For 8 crystals of space group Cmmm that contain carbon the table gives density of states near the Fermi level, volume per atom and lattice parameter b, each value calculated at the PBE level with CP2K.

| crystal | DOS within 0.2 eV of the Fermi level (states/eV per atom) | volume per atom (Å³) | b (Å) |
|---|---|---|---|
| Ta3NbC4 | 0.32 | 11.1 | 8.9176 |
| Zr4CN3 | 0.29 | 12.5 | 9.2798 |
| Hf4CN3 | 0.25 | 11.8 | 9.1047 |
| TiTa2NbC4 | 0.33 | 10.9 | 8.8857 |
| Ti4CN3 | 0.37 | 9.8 | 8.5490 |
| TiTa3C4 | 0.31 | 10.8 | 8.8542 |
| Ta3AlC4 | 0.27 | 10.7 | 8.8425 |
| Nb4CN3 | 0.41 | 11.1 | 8.9114 |

Looking across the table, a larger lattice parameter b tends to come with a larger volume per atom. If you split the table, the 3 crystals that contain titanium come to a mean lattice parameter b of 8.7630 Å, and the rest to 9.0112 Å. With PBE, volumes usually come out slightly larger than measured, which makes the densities slightly too low.